Crystals that contain aluminium compared by Poisson's ratio, shear modulus, mean nearest-neighbour distance and bulk modulus

Here we compare 17 crystals that contain aluminium by their Poisson's ratio, shear modulus, mean nearest-neighbour distance and bulk modulus. The values are not measured but calculated, with HSE06 in the unnamed plane-wave code.

| crystal | structure | Poisson's ratio | shear modulus (GPa) | mean nearest-neighbour distance (Å) | bulk modulus (GPa) |
|---|---|---|---|---|---|
| Cr2Al | I4/mmm | 0.231 | 135 | 2.427 | 206.1 |
| Al3Co4Si | R3 | 0.259 | 113 | 2.295 | 196.4 |
| ScAl3N4 | P-43m | 0.299 | 89 | 1.931 | 191.7 |
| Al4Co2AgRu | I4/mmm | 0.250 | 109 | 2.468 | 181.4 |
| Al2Ru | Pnma | 0.280 | 93 | 2.543 | 180.2 |
| ScAlN2 | P-4m2 | 0.332 | 66 | 1.968 | 175.3 |
| NbAl5Ni4 | P4/mmm | 0.294 | 81 | 2.513 | 168.7 |
| AlPd3 | I4/mcm | 0.352 | 55 | 2.550 | 167.4 |
| Al4CoNi2Cu | Pmmm | 0.287 | 82 | 2.472 | 163.9 |
| Sc3AlN4 | P-43m | 0.345 | 56 | 2.000 | 162.6 |
| TaNbAl10Pt4 | Cmmm | 0.298 | 69 | 2.595 | 148.1 |
| TiNbAl2 | P4/mmm | 0.255 | 81 | 2.815 | 138.5 |
| TiAlAg2 | P4/mmm | 0.322 | 42 | 2.796 | 104.6 |
| Al3CuP2S2 | P-4m2 | 0.287 | 42 | 2.323 | 85.1 |
| HfZn3AlGa2 | C2/m | 0.235 | 53 | 2.768 | 82.3 |
| Al3CuP2Se2 | P-4m2 | 0.289 | 38 | 2.389 | 77.9 |
| Al3CuP2Te2 | P-4m2 | 0.286 | 35 | 2.465 | 70.0 |

On the whole, the bulk modulus is higher where the shear modulus is higher, though the tendency is not without exceptions. Compare TiNbAl2 with AlPd3. The shear modulus of TiNbAl2 is 81 GPa, that of AlPd3 55 GPa, and yet the bulk modulus of TiNbAl2 (138.5 GPa) is lower than that of AlPd3 (167.4 GPa). Looking down the column for shear modulus, we find the highest value for Cr2Al (135 GPa) and the lowest for Al3CuP2Te2 (35 GPa).